## Minimum direct gap and ionisation energy for single layers

For 19 single layers, the minimum direct gap and ionisation energy were calculated in GPAW at the r2SCAN level and are listed in the table. Before these calculations, all structures had been relaxed with PBEsol.

\begin{tabular}{lrr}
\hline
crystal & minimum direct gap (eV) & ionisation energy (eV) \\
\hline
Ti2SeS3 & 0.7 & 6.509 \\
InGeSbTe4 & 0.9 & 5.143 \\
GeSeS & 1.0 & 5.924 \\
Sn2SeS & 1.3 & 4.385 \\
TaReSe4 & 1.4 & 5.416 \\
NaGaI4 & 1.4 & 6.256 \\
SnSe2 & 1.5 & 6.279 \\
ZrHfP2ICl & 1.5 & 5.804 \\
Bi2Se3 & 1.5 & 6.154 \\
Hf2Sn2Se5S3 & 1.6 & 6.264 \\
MoSe2 & 1.7 & 5.513 \\
HfSe2 & 1.8 & 5.771 \\
WMoO4 & 2.0 & 6.791 \\
ZnPbCl6 & 2.1 & 8.328 \\
Sc2Se3 & 2.3 & 6.620 \\
CdHgCl4 & 3.4 & 7.997 \\
BiBrO & 3.5 & 7.454 \\
InClO & 3.6 & 8.019 \\
MgI2 & 4.8 & 6.691 \\
\hline
\end{tabular}

Across the table the minimum direct gap ranges from 0.7 eV for Ti2SeS3 to 4.8 eV for MgI2. Sorting by minimum direct gap roughly sorts by ionisation energy too: a larger minimum direct gap mostly goes with a higher ionisation energy. Compare MoSe2 and Ti2SeS3: the minimum direct gap of MoSe2 is larger (1.7 eV against 0.7 eV), while its ionisation energy of 5.513 eV is lower than the 6.509 eV of Ti2SeS3. Crystals that contain oxygen (3 of them) average 3.0 eV in minimum direct gap, compared with 1.8 eV for the remaining entries.